# Computed electron affinity and band gap for films with (100) faces that contain tellurium

For 14 films with (100) faces that contain tellurium, the table gives the electron affinity and band gap as calculated with PBEsol in VASP.

<table>
<tr><th>crystal</th><th>crystal structure</th><th>film</th><th>electron affinity (eV)</th><th>band gap (eV)</th></tr>
<tr><td>HgCdTe2(100)</td><td>Pmn2_1</td><td>4.6 Å</td><td>3.473</td><td>1.90</td></tr>
<tr><td>MgCd4Te3Se2(100)</td><td>I-4m2</td><td>4.5 Å</td><td>3.558</td><td>1.84</td></tr>
<tr><td>YAgTe2(100)</td><td>P-42_1m</td><td>6.9 Å</td><td>4.054</td><td>1.33</td></tr>
<tr><td>In2Te5(100)</td><td>I4/m</td><td>8.0 Å</td><td>4.144</td><td>1.22</td></tr>
<tr><td>ZnCdHgTe3(100)</td><td>Imm2</td><td>9.0 Å</td><td>3.976</td><td>1.09</td></tr>
<tr><td>MgZn2Hg2Te5(100)</td><td>I-4m2</td><td>8.9 Å</td><td>4.033</td><td>1.02</td></tr>
<tr><td>Hg3Te2Se(100)</td><td>I-4m2</td><td>4.5 Å</td><td>4.057</td><td>1.00</td></tr>
<tr><td>Pb4Te3S(100)</td><td>C2/m</td><td>14.5 Å</td><td>4.218</td><td>0.98</td></tr>
<tr><td>Cd2Hg3Te4Se(100)</td><td>Imm2</td><td>6.8 Å</td><td>4.118</td><td>0.97</td></tr>
<tr><td>MgTe3(100)</td><td>P-42_1m</td><td>3.9 Å</td><td>3.962</td><td>0.91</td></tr>
<tr><td>LiSbTe2(100)</td><td>P-42_1m</td><td>7.3 Å</td><td>4.265</td><td>0.82</td></tr>
<tr><td>Hg5Te4S(100)</td><td>Imm2</td><td>6.8 Å</td><td>4.238</td><td>0.77</td></tr>
<tr><td>Mg4HgTe5(100)</td><td>I-4</td><td>15.3 Å</td><td>4.819</td><td>0.75</td></tr>
<tr><td>Te8Se(100)</td><td>C2</td><td>14.8 Å</td><td>4.247</td><td>0.51</td></tr>
</table>

Mg4HgTe5(100) has the largest electron affinity in the table (4.819 eV), and HgCdTe2(100) has the smallest electron affinity (3.473 eV). A larger band gap mostly goes with a smaller electron affinity. One exception is In2Te5(100), whose band gap (1.22 eV) is larger than that of MgTe3(100) (0.91 eV) while its electron affinity (4.144 eV) is larger than that of MgTe3(100) (3.962 eV). Averaged over the 4 crystals that contain cadmium, the electron affinity is 3.781 eV. The remaining crystals average 4.204 eV.